## Net spin moment per atom and surface energy calculated for films that contain strontium

For 7 films that contain strontium, the net spin moment per atom and surface energy were calculated with PBE, using GPAW. The results are given in the table below.

```
crystal         crystal structure    film  net moment per atom (μB)  surface energy (J/m²)
Sr2MnO4(001)               I4/mmm   6.3 Å                       0.4                   0.55
Sr2VO4(001)                I4/mmm  19.1 Å                       0.1                   0.60
Sr2CrO4(001)               I4/mmm   6.4 Å                       0.3                   0.58
SrCoNiAs2(100)              I-4m2   4.0 Å                       0.2                   0.74
Sr2CoReO6(100)               I4/m   5.6 Å                       0.2                   0.69
SrCo2As2(101)              I4/mmm   7.5 Å                       0.0                   0.85
Sr2FeO4(001)               I4/mmm   6.2 Å                       0.5                   0.52
```

In most cases, a larger net spin moment per atom goes together with a lower surface energy. Compare SrCoNiAs2(100) and Sr2VO4(001): the net spin moment per atom is larger for SrCoNiAs2(100) (0.2 μB as opposed to 0.1 μB), yet the surface energy of SrCoNiAs2(100) is higher, at 0.74 J/m² against 0.60 J/m².